Calculations with r2SCAN+rVV10 in the unnamed plane-wave code provide the density and volume per atom of the 9 crystals of space group I4_1/amd shown in the table below. Unlike the other quantities, the mean atomic mass is not calculated but derived from the chemical formula.

\begin{tabular}{lrrr}
\hline
crystal & density (g/cm³) & mean atomic mass (u) & volume per atom (Å³) \\
\hline
Si & 3.07 & 28.09 & 15.18 \\
As2Se & 5.94 & 76.27 & 21.31 \\
TiO2 & 3.90 & 26.62 & 11.32 \\
WSe2 & 9.59 & 113.93 & 19.72 \\
TlSbO2 & 8.72 & 89.53 & 17.05 \\
SnH2 & 4.24 & 40.24 & 15.76 \\
WS2 & 7.90 & 82.65 & 17.38 \\
SnTe2 & 6.72 & 124.64 & 30.81 \\
HgH2 & 8.35 & 67.54 & 13.44 \\
\hline
\end{tabular}

Of the crystals listed, WSe2 has the highest density, at 9.59 g/cm³, and Si the lowest density, at 3.07 g/cm³. The table shows a broad tendency for the density to follow the mean atomic mass: where the mean atomic mass is higher, the density is usually higher too.

SnTe2 departs from this tendency. Its mean atomic mass is higher than that of TlSbO2 (124.64 u against 89.53 u), yet its density is lower (6.72 g/cm³ against 8.72 g/cm³). SnTe2 has the heavier atoms yet the lower density. This is explained by its volume per atom, 30.81 Å³ as opposed to 17.05 Å³ for TlSbO2, since density is simply the mean atomic mass over the volume per atom.